Young's modulus, elastic constant C13 and density: values for crystals of three elements

The following entries cover 9 crystals of three elements. Their Young's modulus, elastic constant C13 and density are calculated values, obtained with PBEsol in the unnamed code. Mean atomic masses are derived from the formulae, not from the calculations.

| crystal | Young's modulus (GPa) | C13 (GPa) | mean atomic mass (u) | density (g/cm³) |
|---|---|---|---|---|
| NaLi4F5 (I4/mmm) | 104.62 | 36 | 14.6 | 2.648 |
| ZnSiO3 (R-3) | 182.87 | 97 | 28.3 | 5.222 |
| LiRhO2 (R-3m) | 134.24 | 75 | 35.5 | 6.323 |
| HfTiO4 (P6_3) | 44.05 | 75 | 48.4 | 2.988 |
| Al2CuAg (P-6m2) | 112.87 | 78 | 56.3 | 6.344 |
| InIrO4 (I4_1md) | 160.24 | 161 | 61.8 | 8.799 |
| Ge2SeS (P4/mmm) | 121.16 | 7 | 64.1 | 5.240 |
| Si3Ge2Sn3 (R3m) | 92.53 | 30 | 73.2 | 4.689 |
| HfTi3Ge2 (I4mm) | 164.86 | 84 | 77.9 | 7.831 |

- At one end of the range stands InIrO4, with an elastic constant C13 of 161 GPa. At the other stands Ge2SeS, with 7 GPa.
- There is a general tendency for the Young's modulus to be higher in crystals with a higher elastic constant C13.
- Compared with Ge2SeS, HfTiO4 has the higher elastic constant C13 (75 GPa against 7 GPa) and yet the lower Young's modulus (44.05 GPa against 121.16 GPa).
- The 4 crystals that contain oxygen have a mean elastic constant C13 of 102 GPa, against 47 GPa for the others.